**The elastic constant C12, elastic constant C13, formation energy and elastic constant C44 of crystals that contain selenium**

The table below lists the elastic constant C12, elastic constant C13, formation energy and elastic constant C44 of 10 crystals that contain selenium, all of which were calculated with MACE-MPA-0+D3(BJ) in MACE.

```
crystal	structure	C12 (GPa)	C13 (GPa)	formation energy (eV/atom)	C44 (GPa)
Sc2Te2Se	R3m	11.6	6.0	-1.33	13
Zr2Se3S	P3m1	18.8	7.6	-1.43	9
ZrSeS	P3m1	22.8	8.1	-1.50	8
ScSiSe3	R-3	26.4	13.1	-1.11	16
In2SeS	P6_3mc	29.0	15.1	-0.55	15
GaIn3Se2S2	P3m1	30.8	9.9	-0.55	12
Li4GaIn3Se8	R3m	32.0	21.1	-0.83	11
Al2SeS	P3m1	32.5	7.8	-0.77	3
Mg5Zn3Se8	R3m	45.4	45.4	-1.00	44
Ge2SeS3	P3m1	57.4	14.7	-0.30	9
```

On the whole, crystals with a higher elastic constant C12 also tend to have a higher formation energy, although the trend is not without exceptions. Against this trend, Mg5Zn3Se8 combines a higher elastic constant C12 than In2SeS (45.4 GPa versus 29.0 GPa) with a formation energy that is lower (-1.00 eV/atom versus -0.55 eV/atom).

The highest formation energy in the table belongs to Ge2SeS3 (-0.30 eV/atom), and the lowest to ZrSeS (-1.50 eV/atom). The mean formation energy of the 3 crystals that contain indium is -0.64 eV/atom. The crystals that remain have a mean formation energy of -1.06 eV/atom.